For this part of the work we calculated the distance to the site's neighbours and change in volume per atom of 12 point defects in crystals that contain sulfur, using r2SCAN as implemented in the unnamed code, and the results are collected in the table below.

```
crystal,crystal structure,defect,mean distance to neighbours (Å),change in volume (%)
Ag3SO4F,P-43m,"Cd-doped, cell of 36 atoms",2.32,0.8
SnS,Pnma,"Ge-doped, cell of 32 atoms",2.76,-1.1
ZrP2S6,P4_2/m,"C-doped, cell of 36 atoms",1.83,-3.2
Mg2ZnSe2S,Cmc2_1,"Hg-doped, cell of 48 atoms",2.60,1.1
ThS2,Pnma,"As-doped, cell of 24 atoms",3.23,0.8
TiS2,Fd-3m,"Hf-doped, cell of 48 atoms",2.52,1.0
Pd4S,P-42_1c,"O-doped, cell of 40 atoms",2.40,-0.8
Cd3Se2S,Cm,25% Br,2.88,4.9
NiS,R3m,16.7% Cu,2.43,2.2
Zn3Cd2Te2S3,R3m,"Sb-doped, cell of 40 atoms",2.63,-0.2
ScS,rock salt,"Y-doped, cell of 54 atoms",2.69,0.8
Sn3Pb3Se5S,P3m1,"Bi-doped, cell of 48 atoms",2.94,-0.2
```

Knowing the distance to the site's neighbours of a crystal in this table tells us little about its change in volume per atom. Among these crystals, As-doped ThS2 has the largest distance to the site's neighbours, at 3.23 Å, while C-doped ZrP2S6 has the smallest, at 1.83 Å.